**Single layers: ionisation energy and band gap**

The ionisation energy and band gap shown here for 16 single layers come from LAK calculations run in VASP 6.6.1. Structures used here come from an earlier relaxation with rev-vdW-DF2.

```
crystal,ionisation energy (eV),band gap (eV)
PbO,4.72,2.9
MoTe2,4.85,1.3
Si3H,4.91,1.5
SiC,5.15,2.9
BP,5.32,1.2
ScHO2,5.47,4.6
ZnPtO2,5.86,1.2
WS2,5.92,2.1
ZrSe2,5.96,0.9
CdPSe3,6.03,2.2
BN,6.05,5.1
PbC2O4,6.14,3.5
Sc2Ge2S5,6.19,1.4
PbHClO,6.22,4.1
CrCl3,7.67,2.8
ScFeCl6,8.27,1.9
```

Ionisation energy ranges from 4.72 eV for PbO to 8.27 eV for ScFeCl6. Band gap shows no clear dependence on ionisation energy here. Ionisation energy averages 7.39 eV among the 3 crystals that contain chlorine and 5.58 eV among the others. Close in ionisation energy (5.96 eV and 6.05 eV), ZrSe2 and BN are clearly apart in band gap (0.9 eV and 5.1 eV).